### Density, bulk modulus, transverse speed of sound and Young's modulus in crystals of space group I-4

Calculations with PET-OMat-S in UPET 0.3.1 gave the density, bulk modulus, transverse speed of sound and Young's modulus of 8 crystals of space group I-4. The table shows the results.

| crystal | density (g/cm³) | bulk modulus (GPa) | transverse speed of sound (km/s) | Young's modulus (GPa) |
|---|---|---|---|---|
| Si4GeC5 | 3.768 | 197.3 | 6.79 | 402.5 |
| Si4SnC5 | 4.216 | 186.4 | 6.06 | 363.9 |
| Si4PbC5 | 5.362 | 178.6 | 5.18 | 339.8 |
| Zn2SiGeP4 | 3.709 | 77.9 | 3.80 | 130.9 |
| ZnAlCdAgS4 | 4.106 | 62.4 | 2.39 | 62.4 |
| In2HgS4 | 4.879 | 27.2 | 1.79 | 39.2 |
| CaMgGaAgSe4 | 4.076 | 42.3 | 1.62 | 29.4 |
| GaCu2BiSe4 | 5.888 | 53.4 | 1.28 | 27.2 |

In this table, the Young's modulus of Si4GeC5 is the highest, at 402.5 GPa. That of GaCu2BiSe4 is the lowest, at 27.2 GPa. The transverse speed of sound and the Young's modulus put the crystals in the same order. This holds for every crystal in the table. We can split the table in two. The 3 crystals that contain carbon average 368.7 GPa in Young's modulus. The others average 57.8 GPa. The series Si4GeC5 402.5 GPa, Si4SnC5 363.9 GPa, Si4PbC5 339.8 GPa changes one element down a group. Its Young's modulus goes down at each step.